The surface energy and work function below are computed values. We got them with PBE in VASP, for 10 films with (100) faces.

| crystal | crystal structure | film | surface energy (J/m²) | work function (eV) |
|---|---|---|---|---|
| TiTaRu2(100) | Pmma | 4.4 Å | 2.14 | 4.294 |
| NbPd3(100) | I4/mmm | 3.9 Å | 1.94 | 4.849 |
| NbAl2Ni(100) | I-4m2 | 7.6 Å | 1.81 | 3.996 |
| LuZrAu4(100) | C2/m | 17.8 Å | 1.35 | 4.802 |
| TiNiSiGe(100) | Pmn2_1 | 3.9 Å | 1.21 | 4.520 |
| LiCu3(100) | I4/mmm | 5.5 Å | 1.11 | 3.951 |
| ZnAl4Cu(100) | I422 | 12.4 Å | 0.99 | 4.317 |
| InAg3(100) | I4/mmm | 6.3 Å | 0.73 | 4.127 |
| Zn3Ge(100) | I4/mmm | 4.0 Å | 0.68 | 4.296 |
| Cu3Sb(100) | Pmmn | 6.4 Å | 0.67 | 4.493 |

The work function runs from 3.951 eV for LiCu3(100) up to 4.849 eV for NbPd3(100). Compare the surface energy with the work function. There's no clear pattern in this table.